This table holds the band gaps of 9 crystals of space group P-43m, calculated with RPBE in GPAW 26.7.0. The structures were relaxed beforehand with PBE, not with the method used here. Mean atomic mass is taken from the formula and is not an output of the runs.

```
crystal	mean atomic mass (u)	band gap (eV)
AlIn3Sb4	107	0.00
Ga4SbAs3	78	0.00
Ga4Sb3P	84	0.00
Zn4TeO3	55	0.00
AlIn3As4	84	0.15
ZnCd3Se4	90	0.77
ZnCd3Te4	114	0.80
Zn4TeSe3	78	1.10
AlIn3P4	62	1.18
```

I see no clear relation between band gap and mean atomic mass in this table. Down one group, with everything else fixed, the band gap goes down step by step: AlIn3P4 1.18 eV, AlIn3As4 0.15 eV, AlIn3Sb4 0.00 eV. Among the entries, 3 crystals contain antimony. Their mean band gap is 0.00 eV, while the others average 0.67 eV.